**Films with (100) faces, calculated mean nearest-neighbour distance, work function, density of states near the Fermi level and surface energy**

The table lists mean nearest-neighbour distance, work function, density of states near the Fermi level and surface energy for 6 films with (100) faces, calculated with PBEsol in VASP.

```
crystal,crystal structure,film,mean nearest-neighbour distance (Å),work function (eV),DOS within 0.2 eV of the Fermi level (states/eV per atom),surface energy (J/m²)
FeCoB2(100),Pmn2_1,6.0 Å,1.92,5.154,0.65,3.441
YNi2P2(100),I4/mmm,3.8 Å,2.30,4.029,0.66,1.739
Ru2AsP(100),Pmn2_1,6.4 Å,2.31,4.874,0.84,1.673
PdPtSi(100),I-4m2,10.1 Å,2.41,5.141,0.34,1.488
LaAl3Cu(100),I4mm,10.6 Å,2.59,3.956,0.51,1.432
TiVO4(100),Cmmm,12.9 Å,1.83,5.716,0.29,0.420
```

In most cases, the surface energy increases as the density of states near the Fermi level does. One exception is Ru2AsP(100) compared with FeCoB2(100): its density of states near the Fermi level is higher (0.84 states/eV per atom against 0.65 states/eV per atom), but its surface energy is lower (1.673 J/m² against 3.441 J/m²). With almost equal density of states near the Fermi level, 0.65 states/eV per atom for FeCoB2(100) and 0.66 states/eV per atom for YNi2P2(100), the two differ clearly in surface energy: 3.441 J/m² against 1.739 J/m². Of the crystals listed, FeCoB2(100) has the highest surface energy (3.441 J/m²) and TiVO4(100) the lowest surface energy (0.420 J/m²).